**A comparison of maximum atomic spin moment and maximum gap near the Fermi level for point defects in crystals that contain oxygen**

Using vdW-DF in SIESTA 5.4.2, the maximum atomic spin moment and maximum gap near the Fermi level were calculated for 10 point defects in crystals that contain oxygen, and these values make up the table below. The crystal structures used here had already been relaxed with r2SCAN before these calculations were carried out.

| crystal | crystal structure | defect | max. spin moment of an atom (μB) | max. gap near the Fermi level (eV) |
|---|---|---|---|---|
| TaInO4 | P2/c | Zn-doped, cell of 24 atoms | 0.11 | 3.7 |
| KLaTi2O6 | P4/mmm | N-doped, cell of 40 atoms | 0.67 | 1.4 |
| MgZnO2 | Pm | Zn vacancy (site 2 of 3), cell of 23 atoms | 0.51 | 2.2 |
| Mg3ZnO4 | Pm-3m | Cu-doped, cell of 32 atoms | 0.58 | 1.9 |
| InBO3 | R-3c | B vacancy, cell of 39 atoms | 0.86 | 1.7 |
| Mg2TiGeO6 | R3 | Ga-doped, cell of 40 atoms | 0.11 | 3.3 |
| Mg14Ge5O24 | Pbam | Mg vacancy (site 6 of 6), cell of 85 atoms | 0.49 | 3.5 |
| Sr3V2O8 | R-3m | Mo-doped, cell of 26 atoms | 0.59 | 3.6 |
| CdSb2O6 | P-31m | Mo-doped, cell of 27 atoms | 0.64 | 1.9 |
| KClO3 | R3m | Cl vacancy, cell of 44 atoms | 0.38 | 2.6 |

Of all the crystals in the table, Zn-doped TaInO4 has the largest maximum gap near the Fermi level at 3.7 eV, while N-doped KLaTi2O6 has the smallest maximum gap near the Fermi level at 1.4 eV. There is a tendency in the table for a larger maximum atomic spin moment to go together with a smaller maximum gap near the Fermi level, even if not every crystal fits it. One exception can be seen when comparing Mo-doped Sr3V2O8 with the Cl vacancy in KClO3. Although Mo-doped Sr3V2O8 has the larger maximum atomic spin moment (0.59 μB against 0.38 μB), its maximum gap near the Fermi level of 3.6 eV is larger than that of the Cl vacancy in KClO3, which is 2.6 eV. The crystals Cu-doped Mg3ZnO4 and Mo-doped Sr3V2O8 show that a similar maximum atomic spin moment does not mean a similar maximum gap near the Fermi level, since their maximum atomic spin moment values are 0.58 μB and 0.59 μB but their maximum gap near the Fermi level values are 1.9 eV and 3.6 eV.